We calculated electron affinity, minimum direct gap and ionisation energy for 10 films with (10-10) faces with HSE06, using VASP, and put the results in the table below. The structures themselves were relaxed beforehand with PBEsol.

```json
[
  {"crystal": "ScAlN2(10-10)", "crystal structure": "R-3m", "film": "3.5 Å", "electron affinity (eV)": 2.317, "minimum direct gap (eV)": 2.8, "ionisation energy (eV)": 4.84},
  {"crystal": "InSb(10-10)", "crystal structure": "wurtzite", "film": "15.9 Å", "electron affinity (eV)": 3.825, "minimum direct gap (eV)": 1.0, "ionisation energy (eV)": 4.86},
  {"crystal": "HgTe(10-10)", "crystal structure": "wurtzite", "film": "8.0 Å", "electron affinity (eV)": 3.975, "minimum direct gap (eV)": 1.3, "ionisation energy (eV)": 5.28},
  {"crystal": "Pb6SeS5(10-10)", "crystal structure": "P-3m1", "film": "7.3 Å", "electron affinity (eV)": 3.980, "minimum direct gap (eV)": 1.6, "ionisation energy (eV)": 5.48},
  {"crystal": "ZnTe(10-10)", "crystal structure": "–", "film": "11 Å, Te at the surface", "electron affinity (eV)": 3.052, "minimum direct gap (eV)": 2.6, "ionisation energy (eV)": 5.63},
  {"crystal": "InN(10-10)", "crystal structure": "wurtzite", "film": "12.3 Å", "electron affinity (eV)": 4.790, "minimum direct gap (eV)": 0.9, "ionisation energy (eV)": 5.70},
  {"crystal": "AlAs(10-10)", "crystal structure": "–", "film": "14 Å, As at the surface", "electron affinity (eV)": 3.645, "minimum direct gap (eV)": 2.3, "ionisation energy (eV)": 5.79},
  {"crystal": "Zn3Se2O(10-10)", "crystal structure": "–", "film": "10 Å, O at the surface", "electron affinity (eV)": 3.860, "minimum direct gap (eV)": 2.2, "ionisation energy (eV)": 6.02},
  {"crystal": "ZnO(10-10)", "crystal structure": "wurtzite", "film": "11.2 Å", "electron affinity (eV)": 4.435, "minimum direct gap (eV)": 2.5, "ionisation energy (eV)": 6.92},
  {"crystal": "BN(10-10)", "crystal structure": "wurtzite", "film": "13.2 Å", "electron affinity (eV)": 2.043, "minimum direct gap (eV)": 6.1, "ionisation energy (eV)": 7.30}
]
```

InN(10-10) has the largest electron affinity here, 4.790 eV. At the other end is BN(10-10), with 2.043 eV. Minimum direct gap and electron affinity mostly pull in opposite directions in this table.

It doesn't hold for ZnO(10-10) compared with InSb(10-10). Its minimum direct gap is larger (2.5 eV against 1.0 eV), yet its electron affinity, at 4.435 eV, is larger than that of InSb(10-10), at 3.825 eV. Averaged over the 3 crystals that contain nitrogen, electron affinity comes to 3.050 eV. For all the others it's 3.825 eV.